For 8 crystals that contain oxygen, the table gives the mean nearest-neighbour distance and minimum direct gap. These are calculated values, obtained with PBEsol+U in Quantum ESPRESSO. We include the mean atomic mass for reference. It comes from the chemical formula, not from the calculations.

| crystal | mean atomic mass (u) | mean nearest-neighbour distance (Å) | minimum direct gap (eV) |
|---|---|---|---|
| CO2 (Fd-3m) | 14.7 | 1.3651 | 4.05 |
| GeO2 (Fd-3m) | 34.9 | 1.7183 | 2.87 |
| AlIn2Cu3O6 (P-3m1) | 45.3 | 1.9109 | 1.67 |
| CrFeO3 (R3c) | 31.2 | 1.9627 | 2.14 |
| BaTiO3 (P3m1) | 46.6 | 2.1159 | 2.31 |
| MgHfTiPbO6 (F-43m) | 55.4 | 2.1228 | 1.78 |
| SrYTaZnO6 (F-43m) | 51.9 | 2.1256 | 3.17 |
| SrLaNbZnO6 (F-43m) | 48.1 | 2.1336 | 3.14 |

On the whole, the mean atomic mass is higher where the mean nearest-neighbour distance is larger, although this is a tendency and not a strict rule. SrLaNbZnO6 and MgHfTiPbO6 go against the tendency. Although the mean nearest-neighbour distance of SrLaNbZnO6 is larger (2.1336 Å versus 2.1228 Å), its mean atomic mass is lower than that of MgHfTiPbO6 (48.1 u versus 55.4 u). The mean nearest-neighbour distance ranges from 1.3651 Å for CO2 up to 2.1336 Å for SrLaNbZnO6.

Whether all of these crystals can be made is not something these calculations reveal. Some exist only on paper.